All values of minimum optical phonon frequency and density in the table refer to 13 crystals of space group R-3m and were computed with UPET at the PET-OMAD-S+D3(BJ) level.

| crystal | min. optical phonon at Γ (cm⁻¹) | density (g/cm³) |
|---|---|---|
| ZrRuN2 | 155 | 9.034 |
| Sb2S3 | 55 | 5.054 |
| Sc6GaN7 | 90 | 4.894 |
| Sc3In2N5 | 98 | 6.314 |
| BaCdCl2F2 | -139 | 4.338 |
| Y3Sc2N5 | 100 | 5.577 |
| ScInN2 | 158 | 6.746 |
| Bi2S3 | 46 | 7.090 |
| ScAl2GaN4 | 136 | 5.133 |
| LiScS2 | 213 | 2.936 |
| Y2ScGaN4 | 85 | 6.054 |
| SiGe5N8 | 154 | 6.296 |
| Sc6AlN7 | 102 | 4.478 |

No systematic connection between the minimum optical phonon frequency and the density is apparent in these data. With minimum optical phonon frequencies of 155 cm⁻¹ and 154 cm⁻¹, ZrRuN2 and SiGe5N8 are nearly alike in this respect, whereas their densities, 9.034 g/cm³ and 6.296 g/cm³, are clearly not. Negative entries among the phonon frequencies in this table stand for imaginary modes, and their presence means that the corresponding structure is unstable in this form.